This page collects calculated elastic constant C44, bulk modulus and Debye temperature for 10 crystals that contain potassium. The calculations used PET-OMat-S+D3(BJ) in UPET.

| crystal | C44 (GPa) | bulk modulus (GPa) | elastic Debye temperature (K) |
|---|---|---|---|
| KLaBrN (R3m) | 18 | 45.0 | 244.1 |
| K3Cr2CuO8 (P-3m1) | 15 | 49.2 | 349.0 |
| K3LiCr2O8 (P-3m1) | 11 | 36.6 | 311.2 |
| K2NiCl4 (P4/mmm) | 11 | 15.9 | 230.0 |
| KHgSb (P6_3/mmc) | 10 | 25.5 | 162.6 |
| K2SnBr6 (Fm-3m) | 10 | 15.3 | 142.8 |
| K2CuCl4 (P4/mmm) | 8 | 14.9 | 209.5 |
| K2S (antifluorite) | 8 | 20.7 | 224.0 |
| K2Se (antifluorite) | 6 | 20.1 | 167.1 |
| RbKIBr (P4/mmm) | 3 | 13.2 | 133.9 |

- In this table, bulk modulus and Debye temperature tend to rise together.
- KHgSb breaks the pattern when set beside K2NiCl4. Its bulk modulus is higher (25.5 GPa against 15.9 GPa). Its Debye temperature, however, is lower (162.6 K against 230.0 K).
- The bulk modulus ranges from 13.2 GPa for RbKIBr to 49.2 GPa for K3Cr2CuO8.